### Computed values of ionisation energy and electron affinity for films with (010) faces

Calculated values of ionisation energy and electron affinity are given below for 13 films with (010) faces. All were obtained with LDA using VASP. The calculations were performed on structures previously relaxed at the PBEsol level.

| crystal | crystal structure | film | ionisation energy (eV) | electron affinity (eV) |
|---|---|---|---|---|
| K2PdO2(010) | Immm | 7.9 Å | 2.62 | 2.59 |
| Si2GeC(010) | Cm | 8.5 Å | 5.12 | 5.05 |
| TaNbAs2(010) | Imm2 | 3.4 Å | 5.16 | 5.12 |
| Cu2GeS3(010) | Cc | 16.7 Å | 5.29 | 4.88 |
| Al2GaIn2As5(010) | Cm | 8.3 Å | 5.32 | 4.26 |
| SnS(010) | Pnma | 4.0 Å | 5.36 | 4.21 |
| Al4SbAs2P(010) | Cm | 8.1 Å | 5.48 | 4.51 |
| AlGa2In2P5(010) | Imm2 | 4.0 Å | 5.57 | 4.03 |
| Al3InN4(010) | Cm | 8.0 Å | 5.74 | 4.15 |
| LiGaS2(010) | Pna2_1 | 15.8 Å | 6.54 | 3.77 |
| SnSiO4(010) | Cmmm | 12.9 Å | 7.60 | 6.10 |
| SiGeO4(010) | Cmmm | 15.3 Å | 8.00 | 5.70 |
| Li2TaNbO6(010) | Amm2 | 13.1 Å | 8.00 | 4.67 |

Averaged over the 3 crystals that contain silicon, the ionisation energy is 6.91 eV. For the other crystals the average is 5.51 eV. No clear relation between the ionisation energy and the electron affinity is apparent in this table.